Change in volume per atom and distance to the site's neighbours of point defects in crystals that contain silicon

Calculations with PET-OMat-S+D3(BJ) in UPET give the change in volume per atom and distance to the site's neighbours of the 8 point defects in crystals that contain silicon shown in the table.

| crystal | crystal structure | defect | change in volume (%) | mean distance to neighbours (Å) |
|---|---|---|---|---|
| SiGeO4 | Cm | 25% B | −5.45 | 1.4716 |
| SiC3 | R3m | P-doped, −0.75% biaxial strain in the (0001) plane, cell of 28 atoms | 1.60 | 1.9357 |
| Si3Ge3N8 | Imm2 | In-doped, cell of 28 atoms | 3.98 | 2.0346 |
| ZnSiO3 | R-3 | 25% Sn | 6.99 | 2.0381 |
| ZnAg2SiO4 | Pc | Cl-doped, cell of 32 atoms | 3.70 | 2.2053 |
| SiGe7 | P3m1 | As-doped, cell of 72 atoms | 0.05 | 2.4878 |
| BaSi2 | Pnma | Mo-doped, cell of 24 atoms | −4.77 | 2.4962 |
| FeSi | P2_13 | 12.5% Mn | 0.53 | 2.5228 |

The distance to the site's neighbours and the change in volume per atom show no clear relation in this table.